# Densities in crystals of space group P4/mmm

Here we compare densities for 16 crystals of space group P4/mmm. The values come from calculations with r2SCAN+rVV10, run in the unnamed plane-wave code. The mean atomic mass is not a calculated result. It follows from the formula.

| crystal | density (g/cm³) | mean atomic mass (u) |
|---|---|---|
| TaCo2Ru | 13.209 | 100.0 |
| GaPd5P | 10.293 | 90.4 |
| Sr6GaBiO2 | 5.218 | 83.6 |
| Ti3Rh2Mo | 8.269 | 74.2 |
| CdCo2Si | 8.783 | 64.6 |
| TaVC2 | 10.496 | 64.0 |
| BaGe2PbO6 | 8.412 | 58.6 |
| Al2CoAg | 6.705 | 55.2 |
| AlNi2Ge | 7.625 | 54.2 |
| AlNi2Cu | 7.772 | 52.0 |
| Sr2HfTiO6 | 6.435 | 49.8 |
| SrLaFe2O5 | 5.999 | 46.5 |
| SrZr3O6 | 5.497 | 45.7 |
| CsKNb2O6 | 5.677 | 45.4 |
| Al5Fe3 | 5.161 | 37.8 |
| Ti2CN | 5.195 | 30.4 |

TaCo2Ru has the highest density in the table, at 13.209 g/cm³. Al5Fe3 has the lowest density, at 5.161 g/cm³. As a rule, a higher density goes with a higher mean atomic mass. Some crystals may not follow it. One exception is AlNi2Cu compared with Sr6GaBiO2. The density of AlNi2Cu is higher (7.772 g/cm³ against 5.218 g/cm³). Its mean atomic mass, 52.0 u, is still lower than the 83.6 u of Sr6GaBiO2. Why is Sr6GaBiO2 less dense than AlNi2Cu? Its atoms are heavier, but they take up more room. The volume per atom is 26.62 Å³ for Sr6GaBiO2 and 11.11 Å³ for AlNi2Cu. Since density is mass over volume per atom, the larger volume decides it. Sr6GaBiO2 and Ti2CN have nearly the same density, 5.218 g/cm³ and 5.195 g/cm³. Their mean atomic mass differs clearly: 83.6 u against 30.4 u. Split the table in two. The 3 crystals that contain cobalt average 9.566 g/cm³ in density, the others 7.081 g/cm³.